Crystals that contain oxygen compared by shear modulus and bulk modulus

The table below lists the shear modulus and bulk modulus of 13 crystals that contain oxygen. All values were calculated with MACE-MPA-0 in MACE.

| crystal | structure | shear modulus (GPa) | bulk modulus (GPa) |
|---|---|---|---|
| Mg2ZnCd2CuO6 | Cm | 28.4 | 103 |
| SiO2 | P6_222 | 35.8 | 140 |
| Li2ZnSeO | P4/mmm | 41.5 | 70 |
| Y2SeO2 | P-3m1 | 55.3 | 91 |
| HfTiGe2O6 | P4/mmm | 60.5 | 163 |
| LaYSc2O6 | P-3m1 | 61.7 | 142 |
| Sc2HfPbO6 | Pmn2_1 | 65.8 | 151 |
| NbMnO4 | Cmmm | 66.2 | 157 |
| MgZnAl3InO8 | Cm | 70.0 | 172 |
| TaNbAl2O8 | P2 | 85.9 | 193 |
| Ba2ZrGeO6 | P4/mmm | 91.2 | 144 |
| AlGaB2O6 | R-3 | 110.8 | 197 |
| ReW2O9 | P-3m1 | 111.0 | 204 |

- Of all the crystals listed, ReW2O9 has the highest shear modulus, at 111.0 GPa. The lowest value belongs to Mg2ZnCd2CuO6, at 28.4 GPa.
- Crystals with a higher bulk modulus mostly have a higher shear modulus as well, though this is a tendency and not a strict rule.
- Compare HfTiGe2O6 with Ba2ZrGeO6. Although HfTiGe2O6 has the higher bulk modulus (163 GPa versus 144 GPa), its shear modulus of 60.5 GPa is lower than the 91.2 GPa of Ba2ZrGeO6.
- The 3 crystals that contain zinc have a mean shear modulus of 46.6 GPa, compared with 74.4 GPa for the others.